## The minimum direct gaps of crystals that contain silicon, calculated

For 9 crystals that contain silicon, the table shows minimum direct gaps. These are results of HSE06 calculations run in VASP 6.6.1. The structures used here were relaxed in advance at the PBEsol level. Unlike the other columns, mean atomic mass follows from the formula alone.

```
crystal           mean atomic mass (u)  minimum direct gap (eV)
SiO2 (P6_322)                     20.0                      7.3
TiSi3O8 (R3m)                     21.7                      6.1
ZrHfSiGeO8 (I-4)                  41.5                      6.4
CdSiN2 (R3m)                      42.1                      0.6
Hf3Si3N8 (Pm)                     52.3                      3.3
SiGe2 (P3m1)                      57.8                      1.2
SiGe3 (Pmn2_1)                    61.5                      0.8
Si3Ge4Sn (P-43m)                  61.7                      0.8
Ag2HgSiO4 (Pc)                    63.6                      1.1
```

SiO2 has the largest minimum direct gap in the table, at 7.3 eV, and CdSiN2 the smallest, at 0.6 eV. Broadly, as the mean atomic mass rises here, the minimum direct gap falls. Ag2HgSiO4 goes against this. Its mean atomic mass is higher than that of CdSiN2 (63.6 u against 42.1 u), yet its minimum direct gap is larger (1.1 eV against 0.6 eV). Taking the 4 crystals that contain oxygen, the minimum direct gap averages 5.2 eV, against 1.3 eV for the remainder. ZrHfSiGeO8 (41.5 u) and CdSiN2 (42.1 u) are close in mean atomic mass, yet their minimum direct gap values, 6.4 eV and 0.6 eV, differ clearly.